The table lists the effective electron mass and band gap of 10 crystals that contain selenium, calculated with LDA in CP2K 2026.2. All structures used here had previously been relaxed with rev-vdW-DF2.

| crystal | structure | electron mass (mₑ) | band gap (eV) |
|---|---|---|---|
| MnPSe3 | R-3 | 1.55 | 0.78 |
| Sn3SeO6 | P-1 | 0.65 | 1.52 |
| MoSeS | P-6m2 | 0.63 | 0.65 |
| MoTeSe | P6_3mc | 0.54 | 0.62 |
| Sc2GeSb2Se7 | P-3m1 | 0.27 | 0.35 |
| Ge8TeSe4S3 | Pm | 0.23 | 0.64 |
| Ge4Se3S | Pmc2_1 | 0.23 | 0.68 |
| Ge8Te4Se3S | Pm | 0.22 | 0.31 |
| Ge7SnSe8 | Cm | 0.22 | 0.58 |
| Sn2SeS | Pmn2_1 | 0.16 | 0.52 |

There is a tendency for the effective electron mass to be larger in crystals whose band gap is larger. One exception is Ge4Se3S. Its band gap is larger than that of MoTeSe (0.68 eV against 0.62 eV), but its effective electron mass, 0.23 mₑ, is smaller than that of MoTeSe, 0.54 mₑ. The 5 crystals that contain germanium have a mean band gap of 0.51 eV. For the others, the mean is 0.82 eV.